Calculations with SevenNet-l3i5, carried out in SevenNet 0.13.0, give the lattice parameter a, shear modulus and longitudinal speed of sound of the 8 crystals of space group Fm-3m that contain oxygen listed below.

| crystal | a (Å) | shear modulus (GPa) | longitudinal speed of sound (km/s) |
|---|---|---|---|
| ZnRePb2O6 | 8.0700 | 36 | 4.297 |
| Ba2NbRuO6 | 8.2225 | 71 | 6.218 |
| NaHf2BiO6 | 8.2197 | 75 | 5.726 |
| SrEuTi2O6 | 7.8794 | 97 | 7.169 |
| Ba2ZrPbO6 | 8.5987 | 69 | 5.710 |
| Ba2TiTaO6 | 8.1909 | 79 | 5.864 |
| La2TiZnO6 | 7.9249 | 54 | 6.091 |
| Ca2NbAlO6 | 7.7615 | 92 | 8.419 |

A tendency can be seen for the longitudinal speed of sound to be higher in crystals whose shear modulus is higher. NaHf2BiO6 and La2TiZnO6 run against this tendency: the shear modulus of NaHf2BiO6 is higher (75 GPa against 54 GPa), yet its longitudinal speed of sound is lower (5.726 km/s against 6.091 km/s). The shear modulus spans from 36 GPa for ZnRePb2O6 up to 97 GPa for SrEuTi2O6.